Crystals that contain oxygen: volume per atom, formation energy and density

The table below gives volume per atom, formation energy and density for 11 crystals that contain oxygen, calculated with MACE-MPA-0 using MACE 0.3.16. The mean atomic mass in the table is not a result of the calculations. It follows directly from the formula.

```
crystal	structure	volume per atom (Å³)	formation energy (eV/atom)	mean atomic mass (u)	density (g/cm³)
Ti2O3	R-3c	10.6	-3.0289	28.7	4.52
SrCaTi2O6	P4/mmm	12.0	-3.2640	31.9	4.42
TiSO	Cmmm	14.7	-2.0552	32.0	3.62
AsO2	P4_2/mnm	11.3	-1.0331	35.6	5.25
Y2TaNO8	Cm	12.9	-2.3017	41.7	5.39
LiTaGeO5	C2/c	13.0	-2.4874	42.6	5.42
Sr2ZrNbO6	P4/mmm	14.2	-3.1142	45.5	5.33
Ca2NbPbO6	P4/mmm	14.8	-2.2333	47.6	5.34
HfGeO4	Pmmm	11.4	-2.6522	52.5	7.68
ZnCd5O6	Amm2	15.3	-1.1791	60.3	6.52
Zr2HfPb3O9	P3m1	15.1	-2.6403	75.1	8.25
```

Of the crystals listed, ZnCd5O6 has the largest volume per atom (15.3 Å³) and Ti2O3 the smallest (10.6 Å³). Across the table, a higher mean atomic mass tends to go with a larger volume per atom. HfGeO4 and TiSO go against this tendency. HfGeO4 has the higher mean atomic mass of the two (52.5 u against 32.0 u), yet its volume per atom (11.4 Å³) is smaller than that of TiSO (14.7 Å³). SrCaTi2O6 (31.9 u) and TiSO (32.0 u) are close in mean atomic mass, but their volumes per atom differ clearly, at 12.0 Å³ and 14.7 Å³.